Computed minimum direct gap, electron affinity and ionisation energy for films with (11-20) faces

The table lists the minimum direct gap, electron affinity and ionisation energy of 10 films with (11-20) faces. All values were calculated with LDA in SIESTA. The atomic positions and cells had already been relaxed with PBE.

```
crystal          crystal structure    film  minimum direct gap (eV)  electron affinity (eV)  ionisation energy (eV)
LiNbO3(11-20)                  R3c   7.8 Å                     2.92                     4.4                    7.37
LiNbS3(11-20)                  R3c  12.6 Å                     0.85                     5.3                    6.18
GaAlN2(11-20)                 P3m1   6.3 Å                     2.20                     3.9                    6.06
AlGa2As3(11-20)               P3m1  10.2 Å                     1.10                     4.3                    5.17
GaIn2As3(11-20)               P3m1   6.4 Å                     0.81                     4.6                    5.14
AlBN2(11-20)                   R3m   7.2 Å                     2.19                     3.2                    5.10
InSb(11-20)               wurtzite   7.0 Å                     1.10                     4.3                    5.01
Al2InSb3(11-20)               P3m1   6.7 Å                     0.40                     4.7                    4.91
CaHfPN(11-20)                  R3m   3.5 Å                     1.92                     2.8                    4.60
Sr2H3I(11-20)                P-3m1   4.2 Å                     3.18                     1.3                    4.51
```

The minimum direct gap ranges from 0.40 eV for Al2InSb3(11-20) to 3.18 eV for Sr2H3I(11-20). Compare the minimum direct gap with the electron affinity. Where the minimum direct gap is larger, the electron affinity tends to be smaller.

An exception is LiNbO3(11-20). Its minimum direct gap of 2.92 eV is larger than the 1.92 eV of CaHfPN(11-20). Its electron affinity of 4.4 eV is larger than the 2.8 eV of CaHfPN(11-20). The mean minimum direct gap is 0.77 eV for the 3 crystals that contain indium. It is 2.05 eV for the others.